## Calculated band gaps of crystals that contain indium

This table contains calculated band gaps for 7 crystals that contain indium. Method: r2SCAN+D3(BJ). Program: GPAW. Unlike the other quantities, the mean atomic mass requires no calculation beyond the formula.

| crystal | mean atomic mass (u) | band gap (eV) |
|---|---|---|
| GaIn3Te4 (P3m1) | 115.6 | 0.6 |
| GaInSe2 (P-3m1) | 85.6 | 0.9 |
| GaInAs2 (R3m) | 83.6 | 0.2 |
| In4SeS3 (P3m1) | 79.3 | 1.1 |
| Mg2In2Te2S3 (P-3m1) | 70.0 | 1.5 |
| GaInS2 (C2/m) | 62.2 | 1.6 |
| AlGaIn2N4 (Pm) | 47.8 | 1.1 |

The largest band gap in the table belongs to GaInS2 (1.6 eV), the smallest band gap to GaInAs2 (0.2 eV). The table shows a tendency for the band gap to be smaller in crystals whose mean atomic mass is higher. An exception is Mg2In2Te2S3: its mean atomic mass is higher than that of AlGaIn2N4 (70.0 u against 47.8 u), but its band gap is larger (1.5 eV against 1.1 eV). For the 3 entries that contain sulfur, the mean band gap is 1.4 eV, compared with 0.7 eV for all other entries.